## Calculated density of states near the Fermi level and mean nearest-neighbour distance of films with (101) faces

Calculations with r2SCAN, carried out in the unnamed code, give the density of states near the Fermi level and mean nearest-neighbour distance of the 15 films with (101) faces listed below.

```json
[
  {"crystal": "MgZnPd2(101)", "crystal structure": "–", "film": "9 Å, Mg at the surface", "DOS within 0.2 eV of the Fermi level (states/eV per atom)": 0.306, "mean nearest-neighbour distance (Å)": 2.5978},
  {"crystal": "NiPdSn4(101)", "crystal structure": "P4/mmm", "film": "7.3 Å", "DOS within 0.2 eV of the Fermi level (states/eV per atom)": 0.452, "mean nearest-neighbour distance (Å)": 2.6867},
  {"crystal": "In2Ag(101)", "crystal structure": "I4/mcm", "film": "6.7 Å", "DOS within 0.2 eV of the Fermi level (states/eV per atom)": 0.458, "mean nearest-neighbour distance (Å)": 2.8399},
  {"crystal": "CoCuSn4(101)", "crystal structure": "P4/mmm", "film": "10.8 Å", "DOS within 0.2 eV of the Fermi level (states/eV per atom)": 0.465, "mean nearest-neighbour distance (Å)": 2.6485},
  {"crystal": "Al3Fe4(101)", "crystal structure": "I4/mmm", "film": "8.7 Å", "DOS within 0.2 eV of the Fermi level (states/eV per atom)": 0.535, "mean nearest-neighbour distance (Å)": 2.4706},
  {"crystal": "TiSb2(101)", "crystal structure": "–", "film": "11 Å, Sb at the surface", "DOS within 0.2 eV of the Fermi level (states/eV per atom)": 0.555, "mean nearest-neighbour distance (Å)": 2.8060},
  {"crystal": "V5S4(101)", "crystal structure": "I4/m", "film": "11.8 Å", "DOS within 0.2 eV of the Fermi level (states/eV per atom)": 0.629, "mean nearest-neighbour distance (Å)": 2.3166},
  {"crystal": "ScCo2Sn3(101)", "crystal structure": "–", "film": "8 Å, Sc at the surface", "DOS within 0.2 eV of the Fermi level (states/eV per atom)": 0.678, "mean nearest-neighbour distance (Å)": 2.5583},
  {"crystal": "Nb4Sn3(101)", "crystal structure": "I4/mmm", "film": "10.6 Å", "DOS within 0.2 eV of the Fermi level (states/eV per atom)": 0.696, "mean nearest-neighbour distance (Å)": 2.8138},
  {"crystal": "Hf13Ti2Si10(101)", "crystal structure": "–", "film": "8 Å, Ti at the surface", "DOS within 0.2 eV of the Fermi level (states/eV per atom)": 0.781, "mean nearest-neighbour distance (Å)": 2.5880},
  {"crystal": "Ta3WMo2(101)", "crystal structure": "P4/mmm", "film": "12.1 Å", "DOS within 0.2 eV of the Fermi level (states/eV per atom)": 0.854, "mean nearest-neighbour distance (Å)": 2.7116},
  {"crystal": "Ta2Nb6Ru(101)", "crystal structure": "–", "film": "9 Å, Ta at the surface", "DOS within 0.2 eV of the Fermi level (states/eV per atom)": 0.952, "mean nearest-neighbour distance (Å)": 2.6560},
  {"crystal": "TiNb2Mo3(101)", "crystal structure": "P4/mmm", "film": "12.0 Å", "DOS within 0.2 eV of the Fermi level (states/eV per atom)": 1.037, "mean nearest-neighbour distance (Å)": 2.6671},
  {"crystal": "Th3Ge2(101)", "crystal structure": "P4/mbm", "film": "5.5 Å", "DOS within 0.2 eV of the Fermi level (states/eV per atom)": 1.118, "mean nearest-neighbour distance (Å)": 2.8636},
  {"crystal": "Zr2Ni(101)", "crystal structure": "I4/mcm", "film": "4.0 Å", "DOS within 0.2 eV of the Fermi level (states/eV per atom)": 1.122, "mean nearest-neighbour distance (Å)": 2.4918}
]
```

- With 2.8636 Å, Th3Ge2(101) shows the largest mean nearest-neighbour distance of the set, whereas V5S4(101), at 2.3166 Å, shows the smallest mean nearest-neighbour distance.
- Comparing mean nearest-neighbour distance with density of states near the Fermi level across the table reveals no clear pattern.
- Close in mean nearest-neighbour distance (2.5978 Å and 2.5880 Å), the crystals MgZnPd2(101) and Hf13Ti2Si10(101) are far apart in density of states near the Fermi level, at 0.306 states/eV per atom and 0.781 states/eV per atom.